Ionisation energy, mean nearest-neighbour distance and minimum direct gap of films with (110) faces

This table contains 9 films with (110) faces together with their ionisation energy, mean nearest-neighbour distance and minimum direct gap, each calculated with r2SCAN+D3(BJ)-ATM as implemented in the unnamed plane-wave code.

| crystal | crystal structure | film | ionisation energy (eV) | mean nearest-neighbour distance (Å) | minimum direct gap (eV) |
|---|---|---|---|---|---|
| HfSiO4(110) | I4_1/amd | 4.7 Å | 8.16 | 1.720 | 4.6 |
| K2NaAlF6(110) | Fm-3m | 5.7 Å | 7.76 | 2.000 | 6.3 |
| ThSiO4(110) | I4_1/amd | 10.1 Å | 7.27 | 1.752 | 4.7 |
| Cs2PtBr6(110) | Fm-3m | 15.0 Å | 6.63 | 2.763 | 1.5 |
| KF(110) | rock salt | 20.6 Å | 5.93 | 2.612 | 5.5 |
| InAgSe2(110) | I-42d | 6.4 Å | 5.89 | 2.554 | 1.8 |
| CuBSe2(110) | I-42d | 9.3 Å | 5.26 | 2.109 | 1.4 |
| Rb2Se(110) | antifluorite | 23.0 Å | 3.49 | 3.426 | 2.1 |
| Sr2ZnAsP(110) | Cmc2_1 | 12.2 Å | 2.71 | 2.626 | 1.0 |

The minimum direct gap tends to increase with the ionisation energy: crystals whose ionisation energy is higher mostly have a larger minimum direct gap. One deviation concerns HfSiO4(110) and KF(110): with 8.16 eV against 5.93 eV, HfSiO4(110) has the higher ionisation energy, yet its minimum direct gap, 4.6 eV, is smaller than the 5.5 eV of KF(110). A further exception is Cs2PtBr6(110): its ionisation energy of 6.63 eV is higher than that of Rb2Se(110) (3.49 eV), yet its minimum direct gap of 1.5 eV is smaller than that of Rb2Se(110) (2.1 eV). The ionisation energy is almost equal for KF(110) and InAgSe2(110), at 5.93 eV and 5.89 eV. The minimum direct gap, in contrast, is 5.5 eV for KF(110) and 1.8 eV for InAgSe2(110). Grouping the table by whether the crystals contain selenium gives a mean minimum direct gap of 1.8 eV for those 3 crystals and 3.9 eV for the others.